This table covers 9 crystals that contain gallium. For each one it gives the minimum direct gap, mean nearest-neighbour distance and formation energy. We calculated these with r2SCAN+D3(BJ)-ATM, using the unnamed code.

| crystal | structure | minimum direct gap (eV) | mean nearest-neighbour distance (Å) | formation energy (eV/atom) |
|---|---|---|---|---|
| Ga2O3 | R-3c | 3.869 | 1.922 | -2.1047 |
| NbGaO4 | P2/c | 3.734 | 1.914 | -2.5879 |
| NaMgGaO3 | C2/c | 3.133 | 1.924 | -2.1218 |
| Ga7AsP6 | Cm | 1.998 | 2.356 | -0.5089 |
| AlGaInP3 | P3m1 | 1.556 | 2.382 | -0.5076 |
| GaTe | P6_3/mmc | 1.187 | 2.546 | -0.4213 |
| Ga2In2Se3S | P3m1 | 1.129 | 2.524 | -0.6755 |
| GaIn3Se4 | Cm | 0.871 | 2.571 | -0.6532 |
| GaIn5N6 | P31m | 0.317 | 2.066 | -0.2126 |

The highest formation energy belongs to GaIn5N6, with -0.2126 eV/atom. The lowest formation energy belongs to NbGaO4, with -2.5879 eV/atom. In most cases, a larger minimum direct gap goes with a lower formation energy. There may be exceptions. Ga7AsP6 does not fit the trend when compared with Ga2In2Se3S. It has the larger minimum direct gap of the two (1.998 eV and 1.129 eV). However, its formation energy is higher (-0.5089 eV/atom and -0.6755 eV/atom).